### Mean nearest-neighbour distance, maximum zone-centre phonon frequency without LO shift and minimum optical phonon frequency of crystals that contain lanthanum

The following table gives calculated values of mean nearest-neighbour distance, maximum zone-centre phonon frequency without LO shift and minimum optical phonon frequency for 14 crystals that contain lanthanum. All calculations used PET-OMat-S and were run in UPET 0.3.1.

| crystal | structure | mean nearest-neighbour distance (Å) | max. phonon at Γ, no LO shift (cm⁻¹) | min. optical phonon at Γ (cm⁻¹) |
|---|---|---|---|---|
| Li4LaNbN4 | P2/m | 2.055 | 632 | −242 |
| La4NiPdO8 | C2/m | 2.148 | 705 | −226 |
| LaYSc2O6 | I-42m | 2.139 | 755 | −214 |
| La2PN | P4/mmm | 2.865 | 262 | −201 |
| La3YTi4O12 | Im-3m | 2.134 | 656 | −189 |
| LaLuAl2O6 | I-42m | 2.002 | 743 | −162 |
| LaPb2 | P6/mmm | 3.345 | 86 | −47 |
| LaTa2AlS8 | Cm | 2.341 | 476 | −27 |
| KLaHf2O6 | Amm2 | 2.195 | 756 | −26 |
| BaLa3P3S | P-6m2 | 2.951 | 257 | 35 |
| LaZrCoAu | Amm2 | 2.663 | 173 | 35 |
| La6AlSn | P4/mmm | 3.526 | 164 | 38 |
| La2In8Co | P4/mmm | 3.080 | 167 | 44 |
| LaAl3Pd2 | P6/mmm | 2.747 | 383 | 102 |

The minimum optical phonon frequency is highest for LaAl3Pd2 and lowest for Li4LaNbN4, at 102 cm⁻¹ and −242 cm⁻¹ respectively. A larger mean nearest-neighbour distance mostly goes with a higher minimum optical phonon frequency in this table. An exception: La4NiPdO8 has a larger mean nearest-neighbour distance than LaLuAl2O6 (2.148 Å and 2.002 Å), but the minimum optical phonon frequency of La4NiPdO8, −226 cm⁻¹, is lower than that of LaLuAl2O6, −162 cm⁻¹. Split the table into the 5 crystals that contain oxygen and the rest. The mean minimum optical phonon frequency is −163 cm⁻¹ for the first group and −29 cm⁻¹ for the second.

The table of phonon frequencies should be read with one convention in mind: a negative value marks an imaginary frequency. Where such a value occurs, the structure is not stable in this form.